For 9 crystals of three elements, the median optical transition energies were calculated with r2SCAN (shifted to the RS-DDH gap). The calculations were run in VASP 6.6.1, and the results are collected in the table below. The mean atomic mass is determined by the formula and does not depend on the calculations.

```
crystal         structure  median optical transition energy (eV)  mean atomic mass (u)
PbZrO3   cubic perovskite                                    7.1                    69
KNbO3                 R3m                                    8.7                    36
PbTiO3   cubic perovskite                                    6.4                    61
KTaO3    cubic perovskite                                    9.0                    54
Mg2PN3             Cmc2_1                                   11.5                    20
HfPbO3   cubic perovskite                                    7.4                    87
SrSnO3               Imma                                   11.3                    51
SnPbO3   cubic perovskite                                    7.6                    75
PbTiO3               P4mm                                    8.0                    61
```

The median optical transition energy ranges from 6.4 eV for PbTiO3 (cubic perovskite) to 11.5 eV for Mg2PN3. The mean atomic mass and the median optical transition energy tend to move in opposite directions.

The tendency does not hold for SnPbO3 and PbTiO3 (cubic perovskite). Of the two, SnPbO3 has the higher mean atomic mass, at 75 u compared with 61 u. Its median optical transition energy, however, is higher: 7.6 eV compared with 6.4 eV. Averaged over the 5 crystals that contain lead, the median optical transition energy is 7.3 eV. The remaining crystals average 10.1 eV.